The following table gives calculated band gap and volume per atom for 16 crystals of space group Cm. The calculations used vdW-DF-C09 and were carried out with SIESTA. The mean atomic mass is not a calculated result. It follows directly from the chemical formula.

| crystal | band gap (eV) | volume per atom (Å³) | mean atomic mass (u) |
|---|---|---|---|
| NbWN2Cl2 | 0.0 | 14.78 | 62.6 |
| Zr4Hf4C3N5 | 0.0 | 12.04 | 74.1 |
| Hf2TeSe2S | 0.0 | 24.97 | 112.4 |
| ZrHf2Se3S3 | 0.4 | 23.05 | 86.8 |
| ScGa5N6 | 2.0 | 12.06 | 39.8 |
| YGa5N6 | 1.5 | 12.60 | 43.5 |
| Ge2Sn2C | 0.0 | 22.38 | 78.9 |
| AlGa3As2P2 | 1.2 | 22.01 | 56.0 |
| Zr2TeSe2S | 0.0 | 25.22 | 83.3 |
| AlGaO3 | 2.9 | 10.10 | 28.9 |
| In2TeSe | 0.2 | 32.55 | 109.1 |
| AlGaIn2SbAs3 | 0.0 | 27.55 | 84.1 |
| ZrWN | 0.0 | 13.64 | 96.4 |
| Mg2SeS | 2.8 | 24.82 | 39.9 |
| LaNb2AlO8 | 2.7 | 14.26 | 40.0 |
| ZnCdTe2 | 1.0 | 30.84 | 108.2 |

Of the crystals listed, 4 contain zirconium. Their mean band gap is 0.1 eV, against 1.2 eV for the remainder. The band gap and the mean atomic mass broadly move in opposite directions: where the band gap is larger, the mean atomic mass is usually lower. One case that departs from this is ZnCdTe2, whose band gap of 1.0 eV exceeds the 0.0 eV of NbWN2Cl2, while its mean atomic mass of 108.2 u is higher than the 62.6 u of NbWN2Cl2. ZrHf2Se3S3 and Zr4Hf4C3N5 also do not follow the tendency. The band gap of ZrHf2Se3S3 is 0.4 eV and that of Zr4Hf4C3N5 is 0.0 eV, so ZrHf2Se3S3 has the larger band gap. Its mean atomic mass, however, is 86.8 u, which is higher than the 74.1 u of Zr4Hf4C3N5.